**A table of density, formation energy and mean nearest-neighbour distance for crystals that contain zirconium**

For 12 crystals that contain zirconium, we calculated the density, formation energy and mean nearest-neighbour distance using MACE-MPA-0 as implemented in MACE, and the results are collected here.

```
crystal	structure	density (g/cm³)	formation energy (eV/atom)	mean nearest-neighbour distance (Å)
ZrTiSi2O8	P321	2.2	-3.05	1.719
ZrTiSi4	Amm2	4.5	-0.60	2.540
KSrZrNbO6	P4/nmm	4.8	-2.97	2.202
Zr2SiGeO8	I-4m2	4.8	-2.97	1.780
ZrHfInTlO6	Cm	5.5	-2.45	2.057
Zr3NbO8	P-4m2	5.9	-3.23	2.075
Zr2Ti2MoC5	R3m	6.3	-0.65	2.226
ZrTiGe	I4/mmm	6.3	-0.49	2.666
Zr2HfGeO8	I-42m	6.9	-3.15	1.969
Zr5WN6	C2/m	8.4	-1.46	2.253
ZrHfCoP	P-1	9.2	-0.94	2.477
ZrTa3Si4	Pmm2	9.5	-0.30	2.612
```

Crystals with a higher formation energy tend to have a larger mean nearest-neighbour distance as well. Zr2SiGeO8 and Zr3NbO8 go against this trend: Zr2SiGeO8 has the higher formation energy of the two (-2.97 eV/atom against -3.23 eV/atom), yet its mean nearest-neighbour distance is smaller (1.780 Å against 2.075 Å). At the two ends of the mean nearest-neighbour distance range sit ZrTiGe, with 2.666 Å, and ZrTiSi2O8, with 1.719 Å.